**Films that contain titanium and their surface energy, mean nearest-neighbour distance and density of states near the Fermi level**

Calculations with LDA in Quantum ESPRESSO 7.5 provided the surface energy, mean nearest-neighbour distance and density of states near the Fermi level for the 14 films that contain titanium in the following table.

```json
[
  {"crystal": "TiAl2(010)", "crystal structure": "Cmmm", "film": "6.0 Å", "surface energy (J/m²)": 1.83, "mean nearest-neighbour distance (Å)": 2.689, "DOS within 0.2 eV of the Fermi level (states/eV per atom)": 0.42},
  {"crystal": "ZrTiN2(10-10)", "crystal structure": "R-3m", "film": "4.5 Å", "surface energy (J/m²)": 3.23, "mean nearest-neighbour distance (Å)": 1.981, "DOS within 0.2 eV of the Fermi level (states/eV per atom)": 0.54},
  {"crystal": "Ti3NbN4(11-20)", "crystal structure": "R-3m", "film": "7.4 Å", "surface energy (J/m²)": 3.14, "mean nearest-neighbour distance (Å)": 2.006, "DOS within 0.2 eV of the Fermi level (states/eV per atom)": 0.55},
  {"crystal": "Ti2CN(11-20)", "crystal structure": "R-3m", "film": "6.0 Å", "surface energy (J/m²)": 3.73, "mean nearest-neighbour distance (Å)": 1.985, "DOS within 0.2 eV of the Fermi level (states/eV per atom)": 0.55},
  {"crystal": "HfTiN2(010)", "crystal structure": "C2/m", "film": "7.7 Å", "surface energy (J/m²)": 3.26, "mean nearest-neighbour distance (Å)": 2.047, "DOS within 0.2 eV of the Fermi level (states/eV per atom)": 0.55},
  {"crystal": "TiVCN(11-20)", "crystal structure": "R3m", "film": "5.8 Å", "surface energy (J/m²)": 3.38, "mean nearest-neighbour distance (Å)": 1.937, "DOS within 0.2 eV of the Fermi level (states/eV per atom)": 0.57},
  {"crystal": "Ti2N(001)", "crystal structure": "I4_1/amd", "film": "10.9 Å", "surface energy (J/m²)": 2.33, "mean nearest-neighbour distance (Å)": 2.021, "DOS within 0.2 eV of the Fermi level (states/eV per atom)": 0.61},
  {"crystal": "TiRu(110)", "crystal structure": "CsCl type", "film": "12.8 Å", "surface energy (J/m²)": 3.00, "mean nearest-neighbour distance (Å)": 2.567, "DOS within 0.2 eV of the Fermi level (states/eV per atom)": 0.61},
  {"crystal": "TiMnCo2(110)", "crystal structure": "Heusler", "film": "8.0 Å", "surface energy (J/m²)": 2.59, "mean nearest-neighbour distance (Å)": 2.381, "DOS within 0.2 eV of the Fermi level (states/eV per atom)": 0.71},
  {"crystal": "TiNi(001)", "crystal structure": "Cmcm", "film": "9.2 Å", "surface energy (J/m²)": 2.07, "mean nearest-neighbour distance (Å)": 2.464, "DOS within 0.2 eV of the Fermi level (states/eV per atom)": 0.82},
  {"crystal": "TiSi2(001)", "crystal structure": "Fddd", "film": "6.3 Å", "surface energy (J/m²)": 2.25, "mean nearest-neighbour distance (Å)": 2.509, "DOS within 0.2 eV of the Fermi level (states/eV per atom)": 0.87},
  {"crystal": "TiSi(001)", "crystal structure": "Pnma", "film": "7.4 Å", "surface energy (J/m²)": 2.86, "mean nearest-neighbour distance (Å)": 2.419, "DOS within 0.2 eV of the Fermi level (states/eV per atom)": 1.02},
  {"crystal": "TiVCo2Si2(010)", "crystal structure": "P2_1/m", "film": "3.6 Å", "surface energy (J/m²)": 2.80, "mean nearest-neighbour distance (Å)": 2.259, "DOS within 0.2 eV of the Fermi level (states/eV per atom)": 1.04},
  {"crystal": "TiTaWMo(010)", "crystal structure": "Cmm2", "film": "4.5 Å", "surface energy (J/m²)": 2.83, "mean nearest-neighbour distance (Å)": 2.534, "DOS within 0.2 eV of the Fermi level (states/eV per atom)": 1.06}
]
```

For mean nearest-neighbour distance, the extremes are TiAl2(010) with 2.689 Å and TiVCN(11-20) with 1.937 Å. In general, a higher surface energy goes with a smaller mean nearest-neighbour distance in this table, though not in every case. One case against the tendency: TiRu(110), with a higher surface energy than Ti2N(001) (3.00 J/m² against 2.33 J/m²), has a mean nearest-neighbour distance of 2.567 Å, which is larger than the 2.021 Å of Ti2N(001).